**Data on crystals of space group R3m: elastic constant C33, formation energy and elastic constant C12**

For each of 8 crystals of space group R3m, the table gives the elastic constant C33, formation energy and elastic constant C12 as calculated with SevenNet-0 in SevenNet 0.13.0.

```
crystal    C33 (GPa)  formation energy (eV/atom)  C12 (GPa)
Rb2Ba3Sr3       30.0                        0.11         14
GeSn3TeS7       72.3                       -0.31         21
In2CS          103.8                        0.25         69
AlGa4As4N      106.7                       -0.23         94
ScZn3InO6      207.1                       -1.94        133
HfMoCN         253.9                       -0.83        198
ScAlO3         296.5                       -3.29        146
ZrHfAl4C5      311.3                       -0.44        134
```

Where the formation energy is higher, the elastic constant C12 is generally lower. One departure from the tendency involves In2CS and Rb2Ba3Sr3. Although In2CS has the higher formation energy of the two, at 0.25 eV/atom against 0.11 eV/atom, its elastic constant C12 of 69 GPa is higher than the 14 GPa of Rb2Ba3Sr3. At 0.25 eV/atom, the formation energy of In2CS is the highest in the table. The formation energy of ScAlO3, at -3.29 eV/atom, is the lowest.